### Calculated density of states near the Fermi level, band gap and surface energy of films that contain indium

The table lists the density of states near the Fermi level, band gap and surface energy of 12 films that contain indium, calculated with PBE in VASP.

```
crystal,crystal structure,film,DOS within 0.2 eV of the Fermi level (states/eV per atom),band gap (eV),surface energy (J/m²)
LuInCu2(110),Heusler,4.6 Å,0.582,0.0,1.17
InNiCu(11-20),P3m1,10.6 Å,0.577,0.0,1.08
TiIn(11-20),WC type,4.6 Å,0.850,0.0,0.95
LuInAu2(110),Heusler,7.4 Å,0.536,0.0,0.87
In4CoAu(11-20),R-3m,6.8 Å,0.716,0.0,0.71
Mg3ZnIn2(010),P-62m,5.0 Å,0.442,0.0,0.56
In4Ni(110),Ccce,5.6 Å,0.674,0.0,0.44
In2Au(100),P4/nmm,3.5 Å,0.408,0.0,0.42
NaIn2(10-11),P6/mmm,13.8 Å,0.453,0.0,0.33
In2SbAs(11-20),R-3m,4.1 Å,0.337,0.0,0.33
In3Cu5O4(100),P2,9.0 Å,0.073,0.0,0.28
InPbTe2(11-20),R-3m,4.5 Å,0.469,0.0,0.15
```

Crystals with a higher density of states near the Fermi level tend to have a higher surface energy as well. One deviation is found for In4CoAu(11-20) and InNiCu(11-20). The density of states near the Fermi level is 0.716 states/eV per atom for In4CoAu(11-20) and 0.577 states/eV per atom for InNiCu(11-20), while the surface energy is 0.71 J/m² and 1.08 J/m², so the surface energy of In4CoAu(11-20) is lower despite its higher density of states near the Fermi level. Of all entries, LuInCu2(110) has the highest surface energy, at 1.17 J/m², and InPbTe2(11-20) the lowest, at 0.15 J/m². A mean surface energy of 0.84 J/m² is obtained for the 3 crystals that contain copper, compared with 0.53 J/m² for the others.